## Films that contain carbon, calculated density of states near the Fermi level, surface energy and work function

Below are the density of states near the Fermi level, surface energy and work function of 7 films that contain carbon. The values come from PBE calculations done in VASP 6.6.1, not from measurement.

| crystal | crystal structure | film | DOS within 0.2 eV of the Fermi level (states/eV per atom) | surface energy (J/m²) | work function (eV) |
|---|---|---|---|---|---|
| Si2GeC(11-20) | R3m | 6.8 Å | 0.276 | 0.546 | 4.474 |
| ZrTiC2(010) | Pmmn | 9.1 Å | 0.180 | 1.506 | 4.142 |
| AlWCN(11-20) | P3m1 | 9.4 Å | 0.293 | 1.671 | 4.131 |
| Ti4CN(100) | C2/m | 13.4 Å | 0.698 | 1.943 | 3.783 |
| Ti2CN(10-10) | R-3m | 3.5 Å | 0.390 | 2.644 | 3.242 |
| ZrHfCN(100) | Pmn2_1 | 4.8 Å | 0.586 | 2.706 | 3.423 |
| HfTaC2(11-20) | R-3m | 4.8 Å | 0.506 | 3.588 | 3.851 |

The work function ranges from 3.242 eV for Ti2CN(10-10) to 4.474 eV for Si2GeC(11-20). In most cases, the crystal with the larger work function has the lower surface energy.

Compare HfTaC2(11-20) and Ti2CN(10-10): HfTaC2(11-20) has a larger work function, 3.851 eV against 3.242 eV, and still its surface energy of 3.588 J/m² is higher than the 2.644 J/m² of Ti2CN(10-10). Averaged over the 4 crystals that contain nitrogen, the work function is 3.645 eV. For the rest it is 4.156 eV.